# Poisson's ratio, shear modulus, Debye temperature and mean nearest-neighbour distance of crystals of space group P4/mmm

With r2SCAN in GPAW, the Poisson's ratio, shear modulus, Debye temperature and mean nearest-neighbour distance were calculated for 14 crystals of space group P4/mmm. The results are listed in the table.

| crystal | Poisson's ratio | shear modulus (GPa) | elastic Debye temperature (K) | mean nearest-neighbour distance (Å) |
|---|---|---|---|---|
| HfTaC2 | 0.202 | 217.7 | 580 | 2.268 |
| CoRu2W | 0.272 | 169.1 | 488 | 2.652 |
| HfTaB2 | 0.241 | 135.6 | 469 | 2.348 |
| ScInN2 | 0.235 | 124.7 | 632 | 2.286 |
| HfAl | 0.253 | 70.1 | 345 | 2.967 |
| ZrAl | 0.266 | 60.7 | 426 | 2.991 |
| NbRu | 0.391 | 58.9 | 322 | 2.746 |
| GeSnTe2 | 0.211 | 34.0 | 248 | 3.084 |
| Sr2CaAsBr3 | 0.235 | 22.0 | 248 | 3.052 |
| Li2BrCl | 0.225 | 21.3 | 338 | 2.654 |
| NaPb | 0.270 | 15.4 | 164 | 3.330 |
| LiPb | 0.329 | 13.7 | 155 | 3.070 |
| K2IBr | 0.273 | 7.6 | 155 | 3.437 |
| Cs2IBr | 0.301 | 4.8 | 101 | 3.792 |

Crystals with a higher Debye temperature mostly have a higher shear modulus as well. This is a tendency, not a strict rule. One exception is ScInN2 compared with CoRu2W: ScInN2 has the higher Debye temperature of the two (632 K against 488 K), yet its shear modulus is lower (124.7 GPa against 169.1 GPa). Li2BrCl and GeSnTe2 also go against the tendency. Li2BrCl has the higher Debye temperature (338 K against 248 K). Yet its shear modulus is lower than that of GeSnTe2: 21.3 GPa against 34.0 GPa.